### Table of shear modulus and elastic constant C11 for crystals of four elements

For 19 crystals of four elements, the shear modulus and elastic constant C11 were calculated with MACE-MPA-0, using MACE, and the results are collected in the following table.

| crystal | shear modulus (GPa) | C11 (GPa) |
|---|---|---|
| TiCo3Ir3Mo (P-4m2) | 142.13 | 419.0 |
| TiNb3C2N2 (P-6m2) | 138.15 | 518.4 |
| HfTi4Al2N7 (R3m) | 133.12 | 392.8 |
| TiNb3SiC3 (P3m1) | 119.77 | 391.9 |
| TiTaCo9W (P4mm) | 119.28 | 338.9 |
| Cr6IrRuN2 (P4/mmm) | 109.19 | 432.0 |
| HfTiSi2O8 (I-4m2) | 98.33 | 364.8 |
| KLaZr2O6 (Fm-3m) | 84.47 | 325.8 |
| Co3PdSi3Ge (R3) | 76.89 | 300.4 |
| Ba3ZrNb2O9 (P4/mmm) | 75.63 | 287.8 |
| Al3GaPN3 (P3m1) | 70.97 | 229.7 |
| TiNbAl3Co3 (R-3m) | 62.79 | 249.1 |
| AlGaBi2O6 (R3) | 48.71 | 240.0 |
| La2ZnMo3O10 (I-4m2) | 38.76 | 229.0 |
| MgZn4CdO6 (P3m1) | 33.34 | 161.9 |
| Al3In2As3P2 (R3m) | 30.11 | 122.8 |
| SrVNiAs2 (I-4m2) | 27.64 | 106.6 |
| Zn4TeSe2S (I-42m) | 25.87 | 79.5 |
| NiRu2SiGe2 (P3m1) | 10.27 | 241.8 |

TiCo3Ir3Mo shows the highest shear modulus in the table (142.13 GPa), while the lowest belongs to NiRu2SiGe2 (10.27 GPa). On the whole, the crystals with the higher elastic constant C11 are also those with the higher shear modulus. NiRu2SiGe2 and MgZn4CdO6 form an exception: with elastic constant C11 values of 241.8 GPa and 161.9 GPa, the shear modulus of NiRu2SiGe2 (10.27 GPa) is lower than that of MgZn4CdO6 (33.34 GPa). The 7 crystals that contain titanium have a mean shear modulus of 116.22 GPa, while the others have one of 52.65 GPa.